Mean nearest-neighbour distance and net spin moment per atom in crystals with the spinel structure

Using Quantum ESPRESSO and the PBEsol method, we computed the mean nearest-neighbour distance and net spin moment per atom for 12 crystals with the spinel structure, and the table gathers them in one place. The mean atomic mass in the table is not a result of the calculations. It follows directly from the chemical formula.

```
crystal   mean nearest-neighbour distance (Å)  mean atomic mass (u)  net moment per atom (μB)
MgCr2Se4                                2.521                 63.45                     0.857
ZnCr2S4                                 2.332                 42.52                     0.854
ZnFe2S4                                 2.257                 43.62                     0.286
V2CuS4                                  2.243                 41.95                     0.381
MnRh2O4                                 2.022                 46.39                     0.000
MnCr2O4                                 1.985                 31.85                     0.143
Cr2FeO4                                 1.956                 31.98                     0.285
GaFe2O4                                 1.919                 35.06                     1.286
LiV2O4                                  1.918                 24.69                     0.367
Al2NiO4                                 1.918                 25.24                     0.286
AlRu2O4                                 1.876                 41.87                     0.144
Ni2SiO4                                 1.774                 29.92                     0.571
```

The largest mean nearest-neighbour distance belongs to MgCr2Se4 (2.521 Å), while Ni2SiO4 has the smallest (1.774 Å). The mean atomic mass and the mean nearest-neighbour distance are broadly linked, in that crystals with a higher mean atomic mass mostly show a larger mean nearest-neighbour distance. One exception is AlRu2O4. Its mean atomic mass of 41.87 u is higher than the 31.85 u of MnCr2O4, but its mean nearest-neighbour distance, at 1.876 Å, is smaller than that of MnCr2O4, at 1.985 Å.